Calculated outward shift of the neighbours and maximum shift of a host atom of germanium vacancies

The following table holds the outward shift of the neighbours and maximum shift of a host atom of 19 germanium vacancies. All values come from calculations with PBEsol in Quantum ESPRESSO 7.5.

```
crystal     crystal structure                                                defect  mean outward shift of neighbours (Å)  max. shift of a host atom (Å)
Si2Ge                    P3m1            Ge vacancy (site 2 of 2), cell of 23 atoms                                  −0.6                           2.01
Si9Ge5                    R3m            Ge vacancy (site 2 of 5), cell of 41 atoms                                  −0.6                           2.06
Si3Ge4                    R3m            Ge vacancy (site 6 of 8), cell of 41 atoms                                  −0.6                           2.16
Si2GeSn                 P-4m2                          Ge vacancy, cell of 31 atoms                                  −0.5                           0.56
SiGeSn2                  P3m1           Ge vacancy (next to 4 Sn), cell of 31 atoms                                  −0.5                           0.53
Ge2Sn3                    R3m            Ge vacancy (site 2 of 4), cell of 29 atoms                                  −0.5                           0.74
Si5Ge2                   R-3m  Ge vacancy (next to 1 Ge and 3 Si), cell of 41 atoms                                  −0.4                           0.60
Si3Ge4Sn                  R3m            Ge vacancy (site 2 of 4), cell of 31 atoms                                  −0.3                           0.70
Sc2GeTe3Se                  –                   Ge vacancy, sheet, cell of 27 atoms                                  −0.1                           0.20
Cr3Ge                   Pm-3n                          Ge vacancy, cell of 31 atoms                                  −0.1                           0.09
Ge2Sb2Te5                  Cm            Ge vacancy (site 1 of 2), cell of 35 atoms                                  −0.1                           0.44
Mg2Ge            antifluorite                          Ge vacancy, cell of 23 atoms                                   0.0                           0.05
CoGe                    P2_13                          Ge vacancy, cell of 31 atoms                                   0.0                           0.14
NbGe2                  P6_222                          Ge vacancy, cell of 26 atoms                                   0.0                           0.17
W2Ge3                  I4/mmm           Ge vacancy (14-fold site), cell of 24 atoms                                   0.0                           0.22
GeSnO4                   Pnc2                          Ge vacancy, cell of 23 atoms                                   0.1                           0.30
PbGeO3       cubic perovskite                          Ge vacancy, cell of 39 atoms                                   0.1                           0.46
BaCaGe2O6              P4/mmm                          Ge vacancy, cell of 39 atoms                                   0.2                           0.27
SiGe5N8                 F-43m            Ge vacancy (4-fold site), cell of 27 atoms                                   0.2                           0.21
```

The maximum shift of a host atom and the outward shift of the neighbours tend to run in opposite directions: where the maximum shift of a host atom is larger, the outward shift of the neighbours is usually smaller. A comparison of the Ge vacancy in GeSnO4 and the Ge vacancy in Cr3Ge runs against this tendency. The Ge vacancy in GeSnO4 has the larger maximum shift of a host atom of the two (0.30 Å against 0.09 Å), while its outward shift of the neighbours (0.1 Å) is larger than that of the Ge vacancy in Cr3Ge (−0.1 Å). The largest value of the maximum shift of a host atom belongs to the Ge vacancy in Si3Ge4 (2.16 Å) and the smallest to the Ge vacancy in Mg2Ge (0.05 Å).